## Maximum shift of a host atom, outward shift of the neighbours and defect formation energy for a set of point defects in crystals that contain boron

The following table gives maximum shift of a host atom, outward shift of the neighbours and defect formation energy for each of 11 point defects in crystals that contain boron, as calculated at the PBEsol level in VASP.

| crystal | crystal structure | defect | max. shift of a host atom (Å) | mean outward shift of neighbours (Å) | defect formation energy (eV) |
|---|---|---|---|---|---|
| InBP2 | R3m | B vacancy, cell of 27 atoms | 1.801 | -0.272 | -1.3 |
| B2AsN | Pm | N-on-As antisite (site 1 of 3), cell of 24 atoms | 0.365 | -0.122 | -2.4 |
| WB2 | P6_3/mmc | B vacancy (site 1 of 3), cell of 47 atoms | 0.065 | 0.004 | 2.7 |
| RuReB4 | P-6m2 | B vacancy (site 1 of 2), cell of 23 atoms | 0.061 | -0.061 | 2.4 |
| MoB2 | R-3m | B vacancy (site 1 of 2), cell of 23 atoms | 0.091 | 0.086 | 2.1 |
| NbFeB | P-62m | Fe vacancy, cell of 26 atoms | 0.105 | -0.006 | 2.5 |
| LiBO2 | P2_1/c | Li vacancy, cell of 31 atoms | 0.290 | 0.115 | 5.4 |
| Li3BS3 | Pnma | Li vacancy (site 2 of 2), cell of 27 atoms | 0.116 | 0.022 | 3.5 |
| RuB2 | Pmmn | B vacancy, cell of 23 atoms | 0.098 | -0.081 | 0.8 |
| GaBSbN | P3m1 | Ga-on-Sb antisite, cell of 36 atoms | 0.223 | -0.065 | -0.5 |
| Hf4BN3 | Pm-3m | N vacancy, cell of 31 atoms | 0.080 | 0.075 | 3.9 |

There is a general tendency for the defect formation energy to be higher in crystals whose outward shift of the neighbours is larger. Against this trend, the B vacancy in MoB2 has a larger outward shift of the neighbours than the B vacancy in WB2 (0.086 Å versus 0.004 Å), and still the defect formation energy of the B vacancy in MoB2 is lower: 2.1 eV against 2.7 eV. The outward shift of the neighbours ranges from -0.272 Å for the B vacancy in InBP2 to 0.115 Å for the Li vacancy in LiBO2.

Defect energies here refer to neutral defects and to exchange of atoms with the pure elements.